This table holds the formation energy, elastic constant C44, elastic constant C13 and transverse speed of sound of 12 crystals that contain aluminium. The numbers come from SevenNet-0 calculations run in SevenNet.

```
crystal     structure  formation energy (eV/atom)  C44 (GPa)  C13 (GPa)  transverse speed of sound (km/s)
Al5Ni3CuIr       P4mm                       -0.65       32.6     145.47                               1.9
LaScAl2O6       P-3m1                       -3.15      113.7     145.26                               3.7
HfAlC2           R-3m                       -0.26       89.8     123.87                               3.6
Y2ScAlO6        P-6m2                       -3.42       89.5     121.69                               3.9
Al2Ga3InN6       P3m1                       -0.68       75.0     103.07                               4.0
Al4Ni3Ag         R-3m                       -0.29       59.1     102.60                               2.5
La2AlGaO6         R-3                       -3.02       73.2      96.72                               3.4
Al4CuIr          I422                       -0.52        8.4      90.02                               1.3
NbAl4C4         P-3m1                       -0.22       83.7      89.78                               4.7
AlBPN            P3m1                       -0.68       33.2      89.20                               3.8
AlInO3           R-3c                       -2.21       71.2      83.88                               3.1
AlAuTeSe          R3m                       -0.38        5.6      27.45                               1.3
```

As a rule, a higher elastic constant C44 comes with a higher transverse speed of sound. There may be exceptions. The trend is not strict. For LaScAl2O6 the elastic constant C44 is 113.7 GPa, for Al2Ga3InN6 it is 75.0 GPa. So LaScAl2O6 has the higher elastic constant C44. But the transverse speed of sound of LaScAl2O6 (3.7 km/s) is lower than that of Al2Ga3InN6 (4.0 km/s). Compare Al5Ni3CuIr and AlBPN. The elastic constant C44 is nearly equal (32.6 GPa and 33.2 GPa). The transverse speed of sound, however, is 1.9 km/s and 3.8 km/s.